The table lists the formation energy, net spin moment per atom and volume per atom of 6 crystals that contain rhodium, calculated with r2SCAN in VASP. The mean atomic mass is not calculated but follows from the formula.

| crystal | structure | formation energy (eV/atom) | net moment per atom (μB) | mean atomic mass (u) | volume per atom (Å³) |
|---|---|---|---|---|---|
| CaRhO3 | Cmcm | -1.9563 | 0.20 | 38 | 11.15 |
| Co3Rh | Cu3Au type | -0.0209 | 1.71 | 70 | 11.90 |
| Al4CoPtRh2 | P4/mmm | -0.9654 | 0.11 | 71 | 13.11 |
| Al6CoPtRh4 | P4/mmm | -1.0340 | 0.04 | 69 | 13.13 |
| CoNi2RhRu | Cm | 0.0939 | 1.04 | 76 | 12.13 |
| Co6NiRh | Pmm2 | -0.0001 | 1.52 | 64 | 11.14 |

Of these crystals, Al6CoPtRh4 has the largest volume per atom, at 13.13 Å³, and Co6NiRh the smallest volume per atom, at 11.14 Å³. As a rule, the net spin moment per atom is smaller where the volume per atom is larger. Co3Rh is an exception: its volume per atom is larger than that of CaRhO3 (11.90 Å³ against 11.15 Å³), yet its net spin moment per atom is larger (1.71 μB against 0.20 μB). The volume per atom of CaRhO3 (11.15 Å³) nearly matches that of Co6NiRh (11.14 Å³), while the net spin moment per atom differs clearly, 0.20 μB against 1.52 μB.